### Crystals that contain silver: Fermi velocity, density and formation energy

This table holds Fermi velocity, density and formation energy of 16 crystals that contain silver. Each value is an r2SCAN result from GPAW.

```
crystal,mean Fermi velocity (×10⁵ m/s),density (g/cm³),formation energy (eV/atom)
InCu2Ag (F-43m),13.4,9.4,0.0636
AlCu2Ag (F-43m),12.9,7.9,-0.0548
CuAg2Sn (Heusler),12.0,9.4,0.1611
Cu2Ag (P-3m1),11.7,9.5,0.1266
Li2InAg (F-43m),10.8,5.6,-0.3180
In2CuAg (Pmm2),9.5,8.7,0.0919
MnAg3 (Cu3Au type),9.1,9.2,0.0760
AgTe2Se (I4/mmm),8.1,7.1,-0.0110
GaAgTeSe (P4mm),6.8,6.8,0.0782
ScGaAg2 (Heusler),6.7,7.8,-0.3101
TlAgSe2 (I-4m2),5.1,7.8,-0.0225
AlAgRe2 (P4/mmm),4.2,14.1,0.5469
AgMo (CsCl type),4.2,10.3,1.0269
NbAg (CsCl type),3.5,9.3,0.5576
NbCo2Ag (Heusler),3.2,9.8,0.2733
ZrAg (CsCl type),2.8,8.2,0.0476
```

14.1 g/cm³ for AlAgRe2 is the highest density listed. The lowest is 5.6 g/cm³, for Li2InAg. As a rule, where the formation energy is higher, the density is higher too. GaAgTeSe and AlCu2Ag go against this. GaAgTeSe has the higher formation energy (0.0782 eV/atom against -0.0548 eV/atom), yet its density is lower: 6.8 g/cm³ against 7.9 g/cm³. Likewise, In2CuAg does not follow the rule when set against InCu2Ag. Its formation energy is higher (0.0919 eV/atom against 0.0636 eV/atom), but its density is lower (8.7 g/cm³ against 9.4 g/cm³). Similar formation energy does not mean similar density. For AlAgRe2 and NbAg, the formation energy is 0.5469 eV/atom and 0.5576 eV/atom, the density 14.1 g/cm³ and 9.3 g/cm³.